The table lists the Debye temperature, mean nearest-neighbour distance, minimum optical phonon frequency and bulk modulus of 11 crystals of space group Pnnm. All values were calculated with PET-MAD-S 1.6 in UPET 0.3.1.

| crystal | elastic Debye temperature (K) | mean nearest-neighbour distance (Å) | min. optical phonon at Γ (cm⁻¹) | bulk modulus (GPa) |
|---|---|---|---|---|
| RuBi2 | 259.4 | 2.724 | 67.1 | 102 |
| FeSe2 | 459.1 | 2.365 | 146.9 | 117 |
| Zn2C | 472.0 | 2.033 | 83.1 | 132 |
| RuSe2 | 426.8 | 2.460 | 135.3 | 136 |
| OsAs2 | 444.5 | 2.459 | 126.7 | 162 |
| OsSe2 | 399.2 | 2.463 | 119.0 | 166 |
| TiMoN2 | 715.0 | 2.153 | -161.6 | 254 |
| TaMoN2 | 574.4 | 2.205 | -185.6 | 278 |
| ZrMoN2 | 650.8 | 2.235 | 63.4 | 280 |
| RuMoN2 | 566.5 | 2.141 | -157.2 | 291 |
| HfMoN2 | 577.0 | 2.233 | 69.2 | 301 |

Debye temperature and mean nearest-neighbour distance mostly run in opposite directions. A higher Debye temperature usually comes with a smaller mean nearest-neighbour distance. An exception is ZrMoN2. Its Debye temperature of 650.8 K is higher than the 472.0 K of Zn2C. Its mean nearest-neighbour distance of 2.235 Å is larger than the 2.033 Å of Zn2C. TiMoN2 has the highest Debye temperature, 715.0 K. RuBi2 has the lowest Debye temperature, 259.4 K. Consider TiMoN2 715.0 K, ZrMoN2 650.8 K, HfMoN2 577.0 K. Here one element is replaced by the next one down its group. Each step lowers the Debye temperature. For the 5 crystals that contain molybdenum, the Debye temperature averages 616.7 K. The remaining crystals average 410.2 K.

The table lists phonon frequencies. A negative value stands for an imaginary frequency. Such a mode shows that the structure is unstable in this form.